For 14 crystals that contain iron, the formation energy, volume per atom and net spin moment per atom outside the frozen 4f shells were calculated in VASP with PBE. The results are tabulated here. The mean atomic mass is not a calculated result. It follows from the formula.

```
crystal	formation energy (eV/atom)	volume per atom (Å³)	net moment per atom, without frozen 4f (μB)	mean atomic mass (u)
Sm3Fe2Ge7 (Cmmm)	-0.56	19.21	0.00	89.3
Er4Ga6FeNi6 (Im-3m)	-0.33	16.56	0.20	88.0
Tm2Ga9Fe2Co (Cmcm)	-0.39	15.80	0.00	81.1
DyFe3Ge2 (P6/mmm)	-0.36	15.21	0.00	79.2
NdGa7Fe5 (Imm2)	-0.28	14.92	0.74	70.1
Ho6Mn8Fe15 (Fm-3m)	0.03	14.58	1.39	78.2
TmAl7Fe5 (Imm2)	-0.40	14.31	0.64	49.0
TbAl6Fe6 (Immm)	-0.38	14.11	0.77	50.5
DyTmFe4Ni6 (Pmmm)	-0.24	13.87	0.96	75.6
PrFe4Co2P6 (Cmcm)	-0.42	12.78	0.00	51.4
Tm6Be15Fe8 (Fm-3m)	-0.07	12.62	0.53	55.0
DyTiFe11C (Imm2)	-0.10	12.45	1.53	59.8
Tm2Ga2Fe15C3 (R-3m)	-0.14	12.23	1.34	61.4
HoFeB4 (Pbam)	-0.63	9.35	0.00	44.0
```

Where the formation energy is higher, the net spin moment per atom outside the frozen 4f shells is usually larger too. Compare DyFe3Ge2 and TmAl7Fe5: formation energy −0.36 eV/atom against −0.40 eV/atom, net spin moment per atom outside the frozen 4f shells 0.00 μB against 0.64 μB. Despite the higher formation energy, DyFe3Ge2 has the smaller net spin moment per atom outside the frozen 4f shells.